**Effective electron mass and band gap for a set of crystals of space group Cm that contain oxygen**

Given below are effective electron mass and band gap of 9 crystals of space group Cm that contain oxygen, as calculated with PBEsol using VASP.

```json
[
  {"crystal": "ZnAl4CdO8", "electron mass (mₑ)": 0.3, "band gap (eV)": 1.984},
  {"crystal": "ZrHf5N6O3", "electron mass (mₑ)": 1.4, "band gap (eV)": 1.882},
  {"crystal": "Mg2ZnCd2O5", "electron mass (mₑ)": 0.2, "band gap (eV)": 0.825},
  {"crystal": "Mg3Sc2Al3InO12", "electron mass (mₑ)": 0.4, "band gap (eV)": 3.597},
  {"crystal": "Zn2Al3GaO8", "electron mass (mₑ)": 0.3, "band gap (eV)": 2.281},
  {"crystal": "HfGeN2O", "electron mass (mₑ)": 0.6, "band gap (eV)": 2.576},
  {"crystal": "ScInO3", "electron mass (mₑ)": 0.4, "band gap (eV)": 2.642},
  {"crystal": "ZrTi3SO7", "electron mass (mₑ)": 1.7, "band gap (eV)": 1.810},
  {"crystal": "Mg5ZnO6", "electron mass (mₑ)": 0.3, "band gap (eV)": 2.609}
]
```

No consistent trend links the band gap to the effective electron mass across these crystals. A mean effective electron mass of 0.3 mₑ is found for the 4 crystals that contain zinc, against 0.9 mₑ for the rest. At 1.7 mₑ, the effective electron mass of ZrTi3SO7 is the largest in the table. The smallest is that of Mg2ZnCd2O5, at 0.2 mₑ.